# Band gap on the k-point mesh and net spin moment per atom across crystals that contain manganese

I ran 11 crystals that contain manganese through VASP 6.6.1 at the r2SCAN level. The table gives their band gap on the k-point mesh and net spin moment per atom. The structures were relaxed with PBE+U before these calculations. A gap below 0.1 eV counts as zero.

```
crystal              gap on the k-point mesh (eV)  net moment per atom (μB)
RbScMnF6 (Imma)                              3.13                     0.000
Nb2Mn2Co2O9 (P1)                             1.20                     0.000
Sr2MnO3 (C2/c)                               2.09                     0.000
Cs4Mg3MnF12 (R-3m)                           4.67                     0.250
Na12Li2Mn2O9 (P-3)                           0.91                     0.400
K2V2MnO7 (P-42_1m)                           1.80                     0.416
MnRu2O4 (I4_1/amd)                           0.00                     0.430
Ba2SrMn2O7 (I4/mmm)                          0.00                     0.509
MnNi7O12 (Im-3)                              0.00                     0.550
CsScMn2F10 (Pmma)                            0.00                     0.571
Mn2CdO5 (Cmcm)                               0.00                     0.750
```

There is a rough inverse trend. A larger band gap on the k-point mesh mostly comes with a smaller net spin moment per atom. Compare Cs4Mg3MnF12 with Nb2Mn2Co2O9. Cs4Mg3MnF12 has a larger band gap on the k-point mesh (4.67 eV against 1.20 eV). Its net spin moment per atom, though, is larger: 0.250 μB against 0.000 μB.